The minimum direct gap and effective electron mass of crystals of three elements

Below you will find 13 crystals of three elements. Their minimum direct gap and effective electron mass were calculated with PBEsol, and VASP was the program used. The structures used here were relaxed beforehand with a different method, PBE. Keep in mind that the mean atomic mass needs no calculation of this kind, since the formula already fixes it.

```
crystal           mean atomic mass (u)  minimum direct gap (eV)  electron mass (mₑ)
Mg2SiO4 (spinel)                    20                     4.66               0.376
Si2GeO6 (C222)                      25                     4.46               0.540
Hf2GeO6 (C222)                      58                     4.45               0.646
Cs2BrCl (P4mm)                      95                     4.24               0.332
LuGa3O6 (R3)                        48                     2.76               0.255
Ba2SnS4 (Ama2)                      75                     2.35               0.445
HfGe5N8 (Pm)                        47                     1.51               0.246
Hf3Si3N8 (Imm2)                     52                     1.34               0.479
MgZn2Se3 (P3m1)                     65                     1.31               0.113
HfCd2O4 (Pbam)                      67                     1.28               0.221
BaSeS (Cc)                          83                     1.06               0.300
Zn5TeS4 (I-4m2)                     58                     0.97               0.130
MgCd3O4 (P-43m)                     53                     0.39               0.098
```

The largest effective electron mass belongs to Hf2GeO6, at 0.646 mₑ. At the other end sits MgCd3O4, whose effective electron mass of 0.098 mₑ is the smallest in the table. Next, compare effective electron mass and minimum direct gap. In this table, a larger effective electron mass usually goes along with a larger minimum direct gap. Exceptions do occur, such as Hf3Si3N8 compared with Cs2BrCl. With 0.479 mₑ against 0.332 mₑ, Hf3Si3N8 has the larger effective electron mass, but its minimum direct gap (1.34 eV) is smaller than that of Cs2BrCl (4.24 eV). A second exception appears when we compare Hf2GeO6 with Mg2SiO4. Of the two, Hf2GeO6 has the larger effective electron mass (0.646 mₑ against 0.376 mₑ), yet its minimum direct gap is smaller than that of Mg2SiO4 (4.45 eV against 4.66 eV). Splitting the table into two groups helps. Those that contain germanium, 3 crystals in all, average 0.477 mₑ in effective electron mass, compared with 0.275 mₑ for the rest.